# Crystals that contain antimony: volume per atom and formation energy

The following table brings together 10 crystals that contain antimony, with volume per atom and formation energy for each, as calculated with revPBE+D3 in the program SIESTA 5.4.2.

```
crystal      structure  volume per atom (Å³)  formation energy (eV/atom)
Bi2Sb2Se3S3        R3m                 26.55                     -0.3927
BiSb3S6            R3m                 24.96                     -0.3715
Na9SbP2           Immm                 22.87                     -0.3626
Al4Sb2AsP           Cm                 25.46                     -0.3456
Ga4SbP3          P-43m                 22.87                     -0.3410
BiSb3Se6           R3m                 28.16                     -0.3218
Al2SbAs             Cm                 26.30                     -0.3212
BiSbTe2S           R3m                 31.10                     -0.2223
BiSb3Te6           R3m                 33.59                     -0.1732
GaIn2Sb3         I-4m2                 33.86                     -0.1542
```

There is a general trend linking the two properties. Crystals whose formation energy is higher mostly have a volume per atom that is larger too. The comparison between Ga4SbP3 and Bi2Sb2Se3S3 breaks the pattern. The formation energy is -0.3410 eV/atom for Ga4SbP3 and -0.3927 eV/atom for Bi2Sb2Se3S3, but the volume per atom of Ga4SbP3, 22.87 Å³, is smaller than the 26.55 Å³ found for Bi2Sb2Se3S3. When only one element changes, down a group of the periodic table, the volume per atom rises each time: BiSb3S6 24.96 Å³, BiSb3Se6 28.16 Å³, BiSb3Te6 33.59 Å³. A mean volume per atom of 23.73 Å³ for the 3 crystals that contain phosphorus stands against 29.22 Å³ for all the others.